Crystals of four elements: calculated mean nearest-neighbour distance, density of states near the Fermi level and formation energy

For 9 crystals of four elements, the mean nearest-neighbour distance, density of states near the Fermi level and formation energy listed here were calculated with LAK, using VASP. The mean atomic mass in the table is not a result of the calculations but follows from the formula.

| crystal | mean nearest-neighbour distance (Å) | DOS within 0.2 eV of the Fermi level (states/eV per atom) | formation energy (eV/atom) | mean atomic mass (u) |
|---|---|---|---|---|
| TiCu2AgMo (I4mm) | 2.727 | 0.919 | 0.245 | 75.76 |
| LiZr2InNi (Cmmm) | 2.694 | 0.722 | -0.208 | 72.58 |
| TaWSi2Ge2 (Cmmm) | 2.682 | 0.227 | -0.048 | 94.37 |
| CoRuSiGe (P4mm) | 2.385 | 0.532 | -0.008 | 65.18 |
| TaNbCN (P4/mmm) | 2.241 | 0.393 | -0.726 | 74.97 |
| TiNbCN (P4/mmm) | 2.212 | 0.391 | -1.097 | 41.70 |
| Ti3NbMoN5 (I4mm) | 2.136 | 0.499 | -1.334 | 40.25 |
| Ta2NbSiC4 (P3m1) | 2.015 | 0.234 | -0.056 | 66.37 |
| AlBSbN (P3m1) | 1.870 | 0.069 | -0.166 | 43.39 |

Between AlBSbN and TiCu2AgMo lies the full spread in mean nearest-neighbour distance, from 1.870 Å to 2.727 Å. Broadly, the mean nearest-neighbour distance and the density of states near the Fermi level move in the same direction: the larger the one, the higher the other, with some exceptions.

One exception is TaWSi2Ge2: its mean nearest-neighbour distance is larger than that of Ti3NbMoN5 (2.682 Å against 2.136 Å), yet its density of states near the Fermi level, 0.227 states/eV per atom, is lower than that of Ti3NbMoN5, 0.499 states/eV per atom. Similar in mean nearest-neighbour distance (2.694 Å and 2.682 Å), the crystals LiZr2InNi and TaWSi2Ge2 nonetheless differ markedly in density of states near the Fermi level, at 0.722 states/eV per atom and 0.227 states/eV per atom.